# Density and elastic constant C44 of crystals that contain cobalt

This entry holds the density and elastic constant C44 of 8 crystals that contain cobalt, as calculated with PET-OMat-S in UPET 0.3.1. The mean atomic masses were worked out from the formulas alone.

```
crystal,structure,mean atomic mass (u),density (g/cm³),C44 (GPa)
CoNi2Mo2Si4,P3m1,53.40,6.30,89.74
MnCoNi6,R-3m,58.25,8.66,19.40
Co3Ni4Ge4,P3m1,63.83,8.57,37.37
Mn2Fe9Co,P-6m2,55.95,9.07,108.87
ZrCo2Si6,P-3m1,41.96,4.71,86.10
MnFe2Co3,P4/mmm,57.24,8.66,112.79
Co7Pd2Sn3,P3m1,81.79,9.69,18.12
CoCu2Ru,P3m1,71.77,9.69,59.65
```

- Of all entries, MnFe2Co3 shows the highest elastic constant C44 (112.79 GPa) and Co7Pd2Sn3 the lowest (18.12 GPa).
- On the whole, the elastic constant C44 falls as the mean atomic mass rises: where the mean atomic mass is higher, the elastic constant C44 is mostly lower.
- Compare MnFe2Co3 and ZrCo2Si6: mean atomic mass 57.24 u and 41.96 u, elastic constant C44 112.79 GPa and 86.10 GPa. Here the crystal with the higher mean atomic mass has the higher elastic constant C44, against the trend.
- CoCu2Ru and MnCoNi6 form another exception: CoCu2Ru has the higher mean atomic mass (71.77 u against 58.25 u), yet its elastic constant C44, 59.65 GPa, is higher than the 19.40 GPa of MnCoNi6.
- MnCoNi6 and MnFe2Co3 are almost equal in mean atomic mass, at 58.25 u and 57.24 u, but clearly apart in elastic constant C44, at 19.40 GPa and 112.79 GPa.